# A table of density and volume per atom for crystals of two elements

The table below lists the density and volume per atom of 9 crystals of two elements, calculated at the RPBE level with VASP 6.6.1. The mean atomic mass comes straight from the formula. It is not an output of the calculations.

| crystal | density (g/cm³) | volume per atom (Å³) | mean atomic mass (u) |
|---|---|---|---|
| CoO (WC type) | 6.4 | 9.76 | 37 |
| TaSi2 (P6_422) | 8.8 | 14.84 | 79 |
| TaP (I4_1md) | 10.9 | 16.11 | 106 |
| AgRh (WC type) | 10.8 | 16.27 | 105 |
| NiP (zinc blende) | 4.5 | 16.39 | 45 |
| MnAs (NiAs type) | 6.3 | 17.01 | 65 |
| CaS (rock salt) | 2.5 | 24.29 | 36 |
| CdSe (wurtzite) | 5.1 | 31.18 | 96 |
| MgTe (wurtzite) | 3.5 | 35.59 | 76 |

Now compare volume per atom and density. Crystals with a larger volume per atom mostly have a lower density. This is a tendency, not a strict rule. The trend does not hold for every pair. Compare TaP with CoO. The volume per atom of TaP is 16.11 Å³, that of CoO is 9.76 Å³. But the density of TaP is higher, at 10.9 g/cm³ against 6.4 g/cm³. Why is TaP the denser one? Not because its atoms are packed closer. Its volume per atom is in fact larger. Its atoms are simply heavier, with a mean mass of 106 u against 37 u for CoO.